Below are calculated values of the mean nearest-neighbour distance and band gap for 11 films that contain phosphorus. The method throughout was PBE, run in VASP.

```
crystal            crystal structure                     film  mean nearest-neighbour distance (Å)  band gap (eV)
Ga2PN(11-20)                     R3m                    7.1 Å                               2.0303          0.960
PdP2(100)                       C2/c                   11.8 Å                               2.2543          0.000
Al4P2S3(11-20)                     –    8 Å, S at the surface                               2.2854          0.000
Al2InP3(11-20)                  P3m1                    4.0 Å                               2.3435          2.164
Al2GaP3(11-20)                  P3m1                    7.8 Å                               2.3494          1.383
Al2Ga3P5(11-20)                  R3m                    7.8 Å                               2.3532          1.348
Ga3SbP2(110)                       –  12 Å, Sb at the surface                               2.3964          0.253
Al3SbAsP(010)                   Imm2                    4.1 Å                               2.4143          1.374
ZrHfNiP(010)                  P2_1/m                    7.2 Å                               2.4498          0.000
Ga2In3AsP4(11-20)                R3m                    6.2 Å                               2.4596          0.630
TaP(110)                      I4_1md                    7.1 Å                               2.4640          0.000
```

Band gap and mean nearest-neighbour distance do not appear to be connected in any clear way across these crystals. Mean nearest-neighbour distance runs from 2.0303 Å for Ga2PN(11-20) up to 2.4640 Å for TaP(110).